We calculated the defect formation energy, maximum shift of a host atom, outward shift of the neighbours and maximum gap near the Fermi level of 14 point defects in crystals that contain tellurium with PBEsol. The runs were done in VASP. The table below collects the results.

```
crystal      crystal structure                                                    defect  defect formation energy (eV)  max. shift of a host atom (Å)  mean outward shift of neighbours (Å)  max. gap near the Fermi level (eV)
K4SnTe4                  P-43m                              Sn vacancy, cell of 35 atoms                         3.445                           0.65                                  0.52                                0.83
InSb3Te3Se3                  –  Te-on-Se antisite (site 1 of 3), sheet, cell of 20 atoms                         0.351                           0.04                                  0.03                                0.43
MgCdTe2                  P-4m2                       Cd-on-Mg antisite, cell of 32 atoms                         0.883                           0.02                                  0.02                                1.34
Cu3TeS3Cl                  R3m                              Cu vacancy, cell of 31 atoms                         0.606                           0.11                                 -0.02                                0.85
LaTeCl                    Pnma                              Cl vacancy, cell of 23 atoms                         3.404                           0.19                                 -0.03                                0.75
BiSb3Te3Se3                  –  Se-on-Te antisite (site 3 of 3), sheet, cell of 20 atoms                        -0.179                           0.04                                 -0.03                                0.45
BiSb3Te2Se4                  –         Se vacancy (site 2 of 4), sheet, cell of 19 atoms                         1.358                           0.11                                 -0.04                                0.47
BiSb3Te3S3                   –   S-on-Te antisite (site 1 of 3), sheet, cell of 20 atoms                        -0.181                           0.08                                 -0.04                                0.68
MgHgTeSe                   R3m                              Mg vacancy, cell of 27 atoms                         3.410                           0.38                                 -0.08                                0.51
CdHgTeSe                  Pmm2                              Se vacancy, cell of 31 atoms                         2.092                           0.87                                 -0.08                                0.58
MgZn2Te3                  P3m1                Zn vacancy (site 1 of 2), cell of 23 atoms                         2.383                           0.35                                 -0.14                                1.29
HgZnTe2                  P-4m2                              Zn vacancy, cell of 31 atoms                         1.865                           0.22                                 -0.21                                0.20
GaSb3Te2Se4                  –         Sb vacancy (site 2 of 3), sheet, cell of 19 atoms                         1.347                           0.80                                 -0.22                                0.44
GeBiSbTe4                    –                       Ge vacancy, sheet, cell of 27 atoms                         1.540                           0.26                                 -0.25                                0.37
```

Among these crystals, the maximum shift of a host atom is largest for the Se vacancy in CdHgTeSe (0.87 Å). It is smallest for the Cd-on-Mg antisite in MgCdTe2 (0.02 Å). Crystals with a higher defect formation energy tend to have a larger maximum shift of a host atom. The trend is not strict. The trend does not hold for the Cl vacancy in LaTeCl and the Sb vacancy in GaSb3Te2Se4. The Cl vacancy in LaTeCl has a defect formation energy of 3.404 eV, which is higher than the 1.347 eV of the Sb vacancy in GaSb3Te2Se4. Its maximum shift of a host atom of 0.19 Å is still smaller than the 0.80 Å of the Sb vacancy in GaSb3Te2Se4. With defect formation energies of 1.358 eV and 1.347 eV, the Se vacancy in BiSb3Te2Se4 and the Sb vacancy in GaSb3Te2Se4 are almost equal in defect formation energy. Their maximum shifts of a host atom, 0.11 Å and 0.80 Å, are well apart.

The defects are neutral. Their energies refer to atoms exchanged with the pure elements.